Calculated values of lattice parameter c, band gap and volume per atom across crystals of space group I4/m that contain oxygen

Below we give the lattice parameter c, band gap and volume per atom for 8 crystals of space group I4/m that contain oxygen, as calculated with LDA in SIESTA 5.4.2. The mean atomic mass column reflects the composition only and is not a result of the calculations.

| crystal | c (Å) | band gap (eV) | mean atomic mass (u) | volume per atom (Å³) |
|---|---|---|---|---|
| Ba2CaWO6 | 8.327 | 2.84 | 59.5 | 14.14 |
| ZrSnPb2O6 | 8.277 | 2.21 | 72.0 | 13.52 |
| Ca2VBiO6 | 8.203 | 0.72 | 43.6 | 12.62 |
| Sr2HfSnO6 | 8.186 | 4.21 | 56.8 | 13.04 |
| Sr2ZrNbO6 | 8.166 | 0.00 | 45.5 | 13.05 |
| Sr2RuSnO6 | 8.113 | 0.00 | 49.1 | 12.43 |
| Ca2VSbO6 | 7.939 | 0.00 | 34.9 | 11.51 |
| Sr2LiReO6 | 7.827 | 1.87 | 46.4 | 11.51 |

A larger band gap mostly goes with a higher mean atomic mass in this set. The trend does not hold for Ca2VBiO6 and Sr2RuSnO6. Although the band gap of Ca2VBiO6 is larger (0.72 eV against 0.00 eV), its mean atomic mass is lower (43.6 u against 49.1 u).

These calculations do not show whether all of these crystals can be made, and some of them exist only on paper.